**Films with (11-20) faces: ionisation energy, band gap and electron affinity**

The table lists the ionisation energy, band gap and electron affinity of 6 films with (11-20) faces, calculated with PBEsol+D3 in SIESTA. Before these calculations, each structure was relaxed with r2SCAN.

| crystal | crystal structure | film | ionisation energy (eV) | band gap (eV) | electron affinity (eV) |
|---|---|---|---|---|---|
| GaInAs2(11-20) | R3m | 10.4 Å | 4.853 | 0.874 | 3.98 |
| MgCdAsCl(11-20) | P3m1 | 6.6 Å | 5.008 | 0.667 | 4.34 |
| In2AsP(11-20) | R3m | 4.2 Å | 5.255 | 1.771 | 3.48 |
| Mg2Cd3Te5(11-20) | R3m | 9.2 Å | 5.548 | 1.925 | 3.62 |
| Zn3Hg2SeS4(11-20) | R3m | 7.9 Å | 5.897 | 1.671 | 4.23 |
| KBrO3(11-20) | R3m | 11.8 Å | 6.424 | 4.012 | 2.41 |

Of all entries, KBrO3(11-20) has the highest ionisation energy, at 6.424 eV, and GaInAs2(11-20) the lowest, at 4.853 eV. On the whole, sorting by band gap also sorts by ionisation energy, with some departures. An exception: GaInAs2(11-20), with band gap 0.874 eV, has an ionisation energy of 4.853 eV, while MgCdAsCl(11-20), with band gap 0.667 eV, has 5.008 eV. So GaInAs2(11-20) has the larger band gap, but its ionisation energy is lower. Averaged over the 3 crystals that contain arsenic, the ionisation energy is 5.039 eV. For the remaining crystals it is 5.956 eV.